Here we list 7 single layers together with their band gap, ionisation energy and electron affinity. The values are results of HSE06@PBE calculations that we run in GPAW. We take the structures from an earlier relaxation with r2SCAN+D3(BJ).

| crystal | band gap (eV) | ionisation energy (eV) | electron affinity (eV) |
|---|---|---|---|
| ZnI2 | 3.803 | 6.63 | 2.8 |
| GeAsSe | 2.746 | 6.18 | 3.4 |
| Nb2SeS3Br4 | 2.289 | 5.90 | 3.6 |
| Cd2I3Cl | 3.131 | 6.89 | 3.8 |
| NbI2O | 1.707 | 5.51 | 3.8 |
| Bi2Te3 | 1.450 | 5.65 | 4.2 |
| Bi2Te2S | 1.418 | 5.72 | 4.3 |

The band gap ranges from 1.418 eV for Bi2Te2S to 3.803 eV for ZnI2. Most crystals that have a larger band gap show a smaller electron affinity. The tendency does not hold for Cd2I3Cl and Nb2SeS3Br4. With 3.131 eV against 2.289 eV, Cd2I3Cl has the larger band gap, yet its electron affinity (3.8 eV) is larger than that of Nb2SeS3Br4 (3.6 eV). Averaging the band gap gives 2.880 eV over the 3 crystals that contain iodine and 1.976 eV over the others.